The following table covers 16 crystals of two elements and gives their elastic constant C12, Debye temperature, shear modulus and maximum zone-centre phonon frequency without LO shift as calculated with MACE-MPA-0 in MACE.

```
crystal               C12 (GPa)  elastic Debye temperature (K)  shear modulus (GPa)  max. phonon at Γ, no LO shift (cm⁻¹)
Al3Te4 (Fd-3m)             43.0                         226.07                 21.2                                   304
CdS (zinc blende)          47.0                         199.13                 14.2                                   207
Si9C (R3m)                 54.6                         546.20                 45.0                                   627
Ni3Cu4 (I4/mmm)            56.8                         391.55                 62.3                                   256
Sc2N (I4_1/amd)            64.5                         609.99                 78.6                                   443
AlAs (zinc blende)         71.0                         364.08                 35.3                                   330
MgO (zinc blende)          96.9                         624.36                 51.2                                   447
Al2Ir (antifluorite)      117.5                         305.81                 44.1                                   312
ZrS (WC type)             134.1                         518.50                 95.7                                   289
V5Mo3 (P4/mmm)            148.8                         357.80                 52.3                                   296
Pd3Ru (Cu3Au type)        154.1                         344.54                 75.8                                   189
ThPt2 (cubic Laves)       154.7                         188.99                 40.0                                   205
SiC (zinc blende)         155.3                        1064.53                159.0                                   745
Hf3N4 (Fd-3m)             161.5                         376.78                 75.7                                   691
AgMo (R-3m)               175.6                         207.80                 25.1                                   157
WO3 (P4/nmm)              199.3                         512.84                 94.7                                   977
```

At 977 cm⁻¹, the maximum zone-centre phonon frequency without LO shift of WO3 is the highest in the set. AgMo has the lowest, 157 cm⁻¹. The maximum zone-centre phonon frequency without LO shift and the Debye temperature mostly increase together across the table. The trend fails for AlAs against ZrS: AlAs leads in maximum zone-centre phonon frequency without LO shift (330 cm⁻¹ against 289 cm⁻¹), but its Debye temperature is lower (364.08 K against 518.50 K).